**Calculated effective hole mass and minimum direct gap of crystals that contain hafnium**

Listed here are 9 crystals that contain hafnium with their effective hole mass and minimum direct gap, calculated with r2SCAN in the unnamed code.

```
crystal         structure  hole mass (mₑ)  minimum direct gap (eV)
HfSiN2O              P2_1             3.1                    4.231
ScHfTaO6           P4_2nm             2.1                    4.029
Zr3HfO8              Immm             2.0                    4.199
HfTiSi2O8            Immm             1.8                    1.847
HfSiGe2O8            Cmm2             1.6                    3.108
Ba3Hf2SnO9         P4/mmm             1.4                    3.588
LaHfNO2              Pmma             0.6                    1.696
Hf4PdPt3Ge4         P-43m             0.3                    1.006
HfRhP        half-Heusler             0.3                    1.255
```

The mean effective hole mass is 2.2 mₑ over the 3 crystals that contain silicon and 1.1 mₑ over the remaining ones. The effective hole mass tends to be larger in crystals whose minimum direct gap is larger. For Ba3Hf2SnO9 and HfTiSi2O8 the order is not as expected. Ba3Hf2SnO9 has a larger minimum direct gap (3.588 eV against 1.847 eV) and a smaller effective hole mass (1.4 mₑ against 1.8 mₑ).